The work function and density of states near the Fermi level shown here for 7 films that contain nickel are calculated values. VASP 6.6.1 was used, with rev-vdW-DF2 as the method. Prior to these calculations, the structures were relaxed with r2SCAN.

```
crystal,crystal structure,film,work function (eV),DOS within 0.2 eV of the Fermi level (states/eV per atom)
YAl3Ni(010),Pnma,8.0 Å,4.22,0.59
VNi2(100),Immm,6.2 Å,4.65,1.22
NiGe(001),Pnma,11.5 Å,4.66,0.46
Ni2SiGe(001),P2_1/m,17.0 Å,4.67,0.35
FeCo4Ni4(001),I4/mmm,6.9 Å,4.98,1.39
Ni4Mo(101),I4/m,11.9 Å,5.01,1.02
NiIrSi4(11-20),R-3m,7.8 Å,5.16,0.40
```

In this table, work function and density of states near the Fermi level do not appear to be related in any clear way. The work function of VNi2(100), 4.65 eV, is close to that of Ni2SiGe(001), 4.67 eV. The density of states near the Fermi level, however, is 1.22 states/eV per atom for VNi2(100) and 0.35 states/eV per atom for Ni2SiGe(001). The highest density of states near the Fermi level in the table is found for FeCo4Ni4(001) (1.39 states/eV per atom), the lowest for Ni2SiGe(001) (0.35 states/eV per atom).